### Table of crystals of space group Pnnm with their volume per atom and density

For 7 crystals of space group Pnnm, the table gives the volume per atom and density that r2SCAN calculations in the unnamed code yield. Unlike the other columns, the mean atomic mass comes from the formula alone, not from the calculations.

| crystal | volume per atom (Å³) | mean atomic mass (u) | density (g/cm³) |
|---|---|---|---|
| PtSb2 | 23.79 | 146.20 | 10.21 |
| PbP2 | 25.60 | 89.72 | 5.82 |
| WSi2 | 19.36 | 80.00 | 6.86 |
| Zr2B | 18.68 | 64.42 | 5.72 |
| TeS2 | 25.02 | 63.91 | 4.24 |
| FeS2 | 13.48 | 39.99 | 4.93 |
| CaCl2 | 28.09 | 36.99 | 2.19 |

As a rule, the mean atomic mass is higher where the density is higher. WSi2 runs against this tendency: its density is higher than that of PbP2 (6.86 g/cm³ against 5.82 g/cm³), yet its mean atomic mass is lower (80.00 u against 89.72 u). More room per atom explains the lower density of PbP2: each atom occupies 25.60 Å³, against 19.36 Å³ in WSi2. This difference exceeds the effect of its heavier atoms. Of all entries, PtSb2 has the highest density, at 10.21 g/cm³, and CaCl2 the lowest density, at 2.19 g/cm³.